This table gives calculated density, effective hole mass, volume per atom and band gap of 8 crystals that contain antimony. The calculations were done with r2SCAN in VASP 6.6.1.

| crystal | density (g/cm³) | hole mass (mₑ) | volume per atom (Å³) | band gap (eV) |
|---|---|---|---|---|
| OsSb2 (Pnnm) | 11.078 | 0.43 | 21.67 | 0.49 |
| B5SbAs4 (R3m) | 5.410 | 0.26 | 14.60 | 0.82 |
| Zn2SiGeSb4 (Pc) | 5.321 | 0.10 | 28.03 | 0.30 |
| AlGa2In2SbAs4 (Cm) | 5.191 | 0.10 | 26.15 | 0.60 |
| AlGa3Sb2As2 (Pmm2) | 5.063 | 0.10 | 25.81 | 0.57 |
| Li6BiSb (Pmmn) | 4.282 | 0.28 | 18.05 | 0.91 |
| AlGa3SbP3 (Pmm2) | 4.206 | 0.22 | 22.25 | 1.04 |
| Li3SbS3 (R-3) | 2.708 | 0.83 | 20.92 | 2.31 |

At 2.31 eV, the band gap of Li3SbS3 is the largest in the table. At 0.30 eV, that of Zn2SiGeSb4 is the smallest. In general, the band gap decreases as the density increases, though not in every case. B5SbAs4 and AlGa3Sb2As2 go against this. B5SbAs4 has the higher density (5.410 g/cm³ against 5.063 g/cm³), yet its band gap, 0.82 eV, is larger than that of AlGa3Sb2As2, 0.57 eV.